Each row gives work function, mean nearest-neighbour distance, surface energy and band gap for one of 11 films with (11-20) faces. The numbers were calculated with LDA, using SIESTA.

| crystal | crystal structure | film | work function (eV) | mean nearest-neighbour distance (Å) | surface energy (J/m²) | band gap (eV) |
|---|---|---|---|---|---|---|
| TiS(11-20) | WC type | 11.3 Å | 3.587 | 2.411 | 2.257 | 0.0 |
| AuSn(11-20) | NiAs type | 6.5 Å | 4.541 | 2.795 | 1.093 | 0.0 |
| SrZrO2(11-20) | R3m | 7.3 Å | 1.880 | 2.089 | 0.694 | 0.0 |
| NiPtTe2(11-20) | R3m | 7.8 Å | 4.935 | 2.499 | 1.017 | 0.0 |
| GaInBiSb(11-20) | R3m | 6.8 Å | 4.489 | 2.727 | 0.503 | 0.0 |
| ZnSnN2(11-20) | P-6m2 | 7.3 Å | 4.658 | 2.048 | 1.247 | 0.0 |
| NiS(11-20) | NiAs type | 6.8 Å | 5.265 | 2.205 | 0.855 | 0.0 |
| BaHfO2(11-20) | R3m | 7.3 Å | 1.413 | 2.113 | 0.371 | 0.0 |
| Ti(11-20) | hcp | 5.8 Å | 2.694 | 2.681 | 2.377 | 0.0 |
| NiPd(11-20) | R-3m | 8.0 Å | 4.826 | 2.460 | 2.517 | 0.0 |
| NbVC(11-20) | P3m1 | 4.5 Å | 3.441 | 2.005 | 3.617 | 0.0 |

Of all entries, NbVC(11-20) has the highest surface energy, 3.617 J/m². BaHfO2(11-20) has the lowest one, 0.371 J/m². The table shows no clear link between work function and surface energy.